Calculations with SevenNet-l3i5 in SevenNet supplied the mean nearest-neighbour distance and surface energy shown here for 18 films with (010) faces.

```
crystal          crystal structure    film  mean nearest-neighbour distance (Å)  surface energy (J/m²)
Cd3TeSeS(010)                   Cm   4.4 Å                                 2.56                    0.2
MgZn2CdTe4(010)                 Cm   9.0 Å                                 2.68                    0.2
Ca3Au(010)                    Pnma  14.6 Å                                 3.03                    0.3
Ga6As5P(010)                    Cm  18.2 Å                                 2.43                    0.5
Ga5AsP4(010)                    Cm   3.9 Å                                 2.32                    0.5
Ni3Te2(010)                 P2_1/m   3.7 Å                                 2.40                    0.6
Ba2TaBiO6(010)                C2/m   9.0 Å                                 2.16                    0.7
SnSiO4(010)                   Cmmm  12.9 Å                                 1.86                    1.1
Zr3HfNbN5(010)                Imm2   6.8 Å                                 2.21                    1.2
Au3Pt(010)                    C2/m   5.7 Å                                 2.71                    1.3
CoNiSiGe(010)               P2_1/m   8.1 Å                                 2.26                    1.4
TiSiN2O(010)                    Cc   8.7 Å                                 1.70                    1.5
Al6FeMo(010)                  C2/m   7.3 Å                                 2.55                    1.5
TaWSi4(010)                   Cmmm  12.0 Å                                 2.67                    1.5
Zr2ZnNiGe2(010)               Immm   7.7 Å                                 2.59                    1.5
WMoSi4(010)                   Cmmm   7.8 Å                                 2.65                    1.8
MnCoP(010)                    Pnma   5.1 Å                                 2.22                    1.9
W3Mo(010)                     Immm   8.9 Å                                 2.69                    3.0
```

Between mean nearest-neighbour distance and surface energy, the table shows no evident link. Values of mean nearest-neighbour distance range from 1.70 Å for TiSiN2O(010) up to 3.03 Å for Ca3Au(010).